The change in volume per atom and substitution energy given here for 11 bismuth-doped crystals come from r2SCAN calculations in the unnamed plane-wave code.

\begin{tabular}{lrrrr}
\hline
crystal & crystal structure & defect & change in volume (\%) & substitution energy (eV) \\
\hline
SiGe6 & R-3m & Bi-doped, cell of 42 atoms & 2.37 & 1.628 \\
NbTe2 & C2/m & Bi-doped, cell of 27 atoms & -0.42 & 1.286 \\
Si5Ge7 & C2 & Bi-doped, cell of 36 atoms & 1.93 & 1.646 \\
PbO2 & Pbcn & Bi-doped, cell of 24 atoms & 1.25 & -0.542 \\
WSi2 & P6\_222 & Bi-doped, cell of 27 atoms & 4.31 & 5.267 \\
Ag & P6\_3/mmc & Bi-doped, cell of 48 atoms & 1.50 & 0.551 \\
Si5Ge3Sn6 & Cm & Bi-doped, cell of 28 atoms & 0.99 & 0.697 \\
ZrO2 & rutile & Bi-doped, cell of 24 atoms & 2.23 & 8.540 \\
ZnSnAs2 & I-42d & Bi-doped, cell of 32 atoms & 1.27 & 1.173 \\
SiO2 & P3\_221 & Bi-doped, cell of 27 atoms & 7.95 & 7.814 \\
HfC & rock salt & Bi-doped, cell of 32 atoms & 2.02 & 8.376 \\
\hline
\end{tabular}

The largest change in volume per atom belongs to Bi-doped SiO2 (7.95 %), the smallest change in volume per atom to Bi-doped NbTe2 (-0.42 %). Substitution energy and change in volume per atom tend to rise together: a higher substitution energy mostly means a larger change in volume per atom. Against this, Bi-doped NbTe2 has a higher substitution energy than Bi-doped Ag (1.286 eV against 0.551 eV) but a smaller change in volume per atom (-0.42 % against 1.50 %). The same reversal holds for Bi-doped ZrO2 relative to Bi-doped WSi2: a higher substitution energy (8.540 eV against 5.267 eV) together with a smaller change in volume per atom (2.23 % against 4.31 %). The 5 crystals that contain silicon have a mean change in volume per atom of 3.51 %, the others one of 1.31 %. Defect energies are for neutral defects, with atoms exchanged with the pure elements.